# Calculated volume per atom and density of crystals that contain carbon

This table holds volume per atom and density for 11 crystals that contain carbon. The calculations used PBE as implemented in VASP 6.6.1.

| crystal | structure | volume per atom (Å³) | density (g/cm³) |
|---|---|---|---|
| Nb2CN | I4/mmm | 11.05 | 7.955 |
| ZrC | R3m | 16.43 | 5.216 |
| NbSbC2 | P6_3mc | 20.36 | 4.868 |
| Cu3HgC | Pm-3m | 12.95 | 10.344 |
| Y3InC | Pm-3m | 23.84 | 5.481 |
| Zr5Al2C3 | R-3m | 16.60 | 5.464 |
| Zr3HfNb2C3N3 | P31m | 11.95 | 8.295 |
| Zn3Cd3Se2C2 | Cmm2 | 19.30 | 6.153 |
| VGaSnC | P3m1 | 17.30 | 6.031 |
| Nb4PC2S | P-6m2 | 13.72 | 6.941 |
| Ti2Ta2NbC5 | R3m | 10.85 | 9.347 |

In most cases, the crystal with the higher density has the smaller volume per atom. Compare Zn3Cd3Se2C2 and ZrC. Zn3Cd3Se2C2 has a higher density (6.153 g/cm³, against 5.216 g/cm³ for ZrC), but a larger volume per atom (19.30 Å³, against 16.43 Å³). Although Zn3Cd3Se2C2 has more room per atom, it is denser than ZrC. Its atoms are heavier on average, 71.5 u against 51.6 u. Since density is mass per atom over volume per atom, this explains it. Across the table, the density ranges from 4.868 g/cm³ for NbSbC2 to 10.344 g/cm³ for Cu3HgC.